### Calculated formation energy, mean nearest-neighbour distance and density for crystals that contain oxygen

The rows hold 8 crystals that contain oxygen. Their formation energy, mean nearest-neighbour distance and density are calculated values, obtained with PBE+D3 in CP2K 2026.2. Mean atomic masses follow from the formulas. They are not results of the calculations.

| crystal | formation energy (eV/atom) | mean atomic mass (u) | mean nearest-neighbour distance (Å) | density (g/cm³) |
|---|---|---|---|---|
| Li2GaInO4 (P-3m1) | −1.73 | 32.80 | 1.858 | 4.376 |
| TlHg3O2 (Pmma) | −0.06 | 139.69 | 2.286 | 9.577 |
| Bi4PBrO4 (C2/m) | −0.77 | 101.08 | 2.440 | 8.464 |
| GeO2 (P6_222) | −1.45 | 34.88 | 1.752 | 3.474 |
| BaAu2O4 (I4_1/a) | −1.14 | 85.04 | 2.140 | 8.834 |
| SnO (P4/nmm) | −1.22 | 67.35 | 2.270 | 6.025 |
| PbO (Pbcm) | −1.10 | 111.60 | 2.288 | 9.108 |
| Sr3SnO (Pm-3m) | −1.54 | 79.51 | 2.790 | 4.827 |

Sort the rows by mean atomic mass, and the density mostly rises along with it. Bi4PBrO4 and BaAu2O4 go against this. Bi4PBrO4 has the higher mean atomic mass (101.08 u against 85.04 u) but the lower density (8.464 g/cm³ against 8.834 g/cm³). Bi4PBrO4 is less dense than BaAu2O4, although its atoms are heavier. They take up more room: 19.83 Å³ per atom, against 15.98 Å³. Density is mean atomic mass over volume per atom, so this explains it fully. At the top for density stands TlHg3O2, with 9.577 g/cm³. At the bottom stands GeO2, with 3.474 g/cm³.